Below are 8 crystals that contain scandium. For each, formation energy and mean nearest-neighbour distance were computed with PET-OMat-S in UPET 0.3.1.

```
crystal              formation energy (eV/atom)  mean nearest-neighbour distance (Å)
Sc3AlN4 (P-6m2)                         -1.6511                               2.1119
Sc5NiN6 (P-3m1)                         -1.5158                               2.2087
Sc3InN4 (C2/c)                          -1.3892                               2.2368
YSc4N5 (R-3m)                           -1.9003                               2.2897
YSc2In3N6 (Cm)                          -0.7877                               2.3017
Sc4AsP3 (Pm-3m)                         -1.4601                               2.6819
Sc4Au4GeSn3 (P-43m)                     -0.7453                               2.7763
ScGeBiTe4 (Cccm)                        -0.4313                               2.9632
```

ScGeBiTe4 has the highest formation energy in the table, -0.4313 eV/atom. YSc4N5 has the lowest formation energy, -1.9003 eV/atom. Mean nearest-neighbour distance and formation energy go together, as a rule. A larger mean nearest-neighbour distance mostly comes with a higher formation energy. One exception is YSc4N5. Its mean nearest-neighbour distance is larger than that of Sc5NiN6, 2.2897 Å against 2.2087 Å. Yet its formation energy is lower, -1.9003 eV/atom against -1.5158 eV/atom. Compare YSc4N5 (mean nearest-neighbour distance 2.2897 Å, formation energy -1.9003 eV/atom) with YSc2In3N6 (mean nearest-neighbour distance 2.3017 Å, formation energy -0.7877 eV/atom). The mean nearest-neighbour distance is nearly equal, the formation energy is not. Averaged over the 5 crystals that contain nitrogen, the formation energy is -1.4488 eV/atom. Over all other crystals it is -0.8789 eV/atom.